### Calculated elastic constant C12 and elastic constant C11 for crystals of four elements

Below are 18 crystals of four elements with their elastic constant C12 and elastic constant C11. All values were calculated with SevenNet-0 using SevenNet.

<table>
<tr><th>crystal</th><th>C12 (GPa)</th><th>C11 (GPa)</th></tr>
<tr><td>TaNb2VN4 (P4/mmm)</td><td>377.2</td><td>430.65</td></tr>
<tr><td>TaNb2Co8Mo (P3m1)</td><td>186.4</td><td>304.24</td></tr>
<tr><td>Ta2VCN2 (P3m1)</td><td>179.5</td><td>422.70</td></tr>
<tr><td>TiPbTeO2 (P4/mmm)</td><td>140.9</td><td>208.36</td></tr>
<tr><td>ZrMnAlCo (F-43m)</td><td>125.5</td><td>150.99</td></tr>
<tr><td>NbAlPb2O6 (P4/mmm)</td><td>107.1</td><td>303.21</td></tr>
<tr><td>SrCaTi2O6 (P4/mmm)</td><td>104.1</td><td>310.19</td></tr>
<tr><td>ZnCrAlFe (P4mm)</td><td>98.1</td><td>127.64</td></tr>
<tr><td>LiSn2BiO6 (R3)</td><td>81.5</td><td>185.54</td></tr>
<tr><td>ScMn3Fe3Sn6 (P6mm)</td><td>66.3</td><td>143.62</td></tr>
<tr><td>Ba2NbSnO6 (P4/mmm)</td><td>57.3</td><td>223.39</td></tr>
<tr><td>Li2NbBiO6 (R-3)</td><td>47.6</td><td>171.99</td></tr>
<tr><td>Al3GaSb2As2 (P3m1)</td><td>38.8</td><td>75.80</td></tr>
<tr><td>La6ZnInC2 (P4/mmm)</td><td>33.3</td><td>89.15</td></tr>
<tr><td>Cd5TeSe2S2 (I-4m2)</td><td>27.8</td><td>63.03</td></tr>
<tr><td>NaLiI6O16 (P-4)</td><td>20.6</td><td>25.51</td></tr>
<tr><td>Na2CdFeAs2 (P-4m2)</td><td>12.8</td><td>41.38</td></tr>
<tr><td>Cs2YTa2O8 (P4/mmm)</td><td>8.9</td><td>176.80</td></tr>
</table>

Where the elastic constant C12 is higher, the elastic constant C11 is mostly higher too. For ZrMnAlCo and Ba2NbSnO6 the order is different: ZrMnAlCo has the higher elastic constant C12 (125.5 GPa versus 57.3 GPa), while its elastic constant C11 (150.99 GPa) is lower than that of Ba2NbSnO6 (223.39 GPa). Not all of these crystals need be makeable, as calculations of this kind do not show that, and some exist only on paper.